## Point defects in crystals that contain oxygen and their maximum shift of a host atom and defect formation energy

Below you will find 10 point defects in crystals that contain oxygen. Their maximum shift of a host atom and defect formation energy were computed with MACE-MPA-0 in MACE.

```
crystal     crystal structure                                                                        defect  max. shift of a host atom (Å)  defect formation energy (eV)
ZrHfO4                 Pmn2_1                                           Hf-on-Zr antisite, cell of 24 atoms                           0.03                         -0.70
Mg2ZnCdO4                  Cm                             Cd-on-Zn antisite (site 2 of 2), cell of 32 atoms                           0.11                          0.77
In2O3                    R-3c                                              H interstitial, cell of 41 atoms                           0.27                          0.23
ZrTi2Pb3O9               Cmm2                                    O vacancy (next to 1 Ti), cell of 29 atoms                           0.23                          5.29
La2O3                    C2/m  La interstitial, −2.4% biaxial strain in the (10-10) plane, cell of 31 atoms                           0.28                         12.97
YAlIn2O6                   R3                                              H interstitial, cell of 41 atoms                           0.21                          0.41
HfSnO4                   Cmmm                                                  Hf vacancy, cell of 23 atoms                           0.16                         16.99
MgZn2O3                  P31m                                    Zn vacancy (site 2 of 2), cell of 35 atoms                           0.33                          4.21
GaBO3                    R-3c                                                   B vacancy, cell of 39 atoms                           0.05                         10.30
Ir3RuO8                  Immm                                              O interstitial, cell of 25 atoms                           0.66                          2.82
```

Sorting by defect formation energy does not bring any clear order into maximum shift of a host atom for this set. The Hf vacancy in HfSnO4 comes out on top in defect formation energy, at 16.99 eV, while the Hf-on-Zr antisite in ZrHfO4 sits at the bottom with -0.70 eV. These are neutral defects. Atoms removed or added are exchanged with the pure elements, and the energies refer to that.